The following table gives calculated formation energies for 12 crystals of four elements. The calculations used PBE as implemented in SIESTA 5.4.2. Unlike the other columns, the mean atomic mass derives from the formula rather than from the calculations.

| crystal | mean atomic mass (u) | formation energy (eV/atom) |
|---|---|---|
| Ca2NbAlO6 (P4/mmm) | 30 | −3.01 |
| Li2V3MnO8 (R3m) | 25 | −2.30 |
| CsLiMoO4 (Cm) | 43 | −2.13 |
| MgZnIn4O8 (F-43m) | 48 | −1.70 |
| Hf4AlCdC2 (P-6m2) | 110 | −0.67 |
| CrFeCo2P2 (P-62m) | 48 | −0.52 |
| AlAuPt10P2 (Pmmm) | 160 | −0.37 |
| AlGa2In2As5 (R3m) | 77 | −0.33 |
| Fe3Ni5PdPt3 (Pm) | 96 | −0.15 |
| Al2GaIn2Sb5 (R3m) | 96 | −0.14 |
| TiAl2CoAg2 (Amm2) | 63 | −0.11 |
| Ge2BiSbTe5 (Cm) | 124 | −0.09 |

The formation energy is highest for Ge2BiSbTe5, with −0.09 eV/atom, and lowest for Ca2NbAlO6, with −3.01 eV/atom. Crystals with a higher formation energy generally have a higher mean atomic mass as well. TiAl2CoAg2 has a higher formation energy than Hf4AlCdC2 (−0.11 eV/atom against −0.67 eV/atom), yet its mean atomic mass is lower, at 63 u against 110 u. The 4 crystals that contain oxygen have a mean formation energy of −2.28 eV/atom. For the others, the mean is −0.30 eV/atom.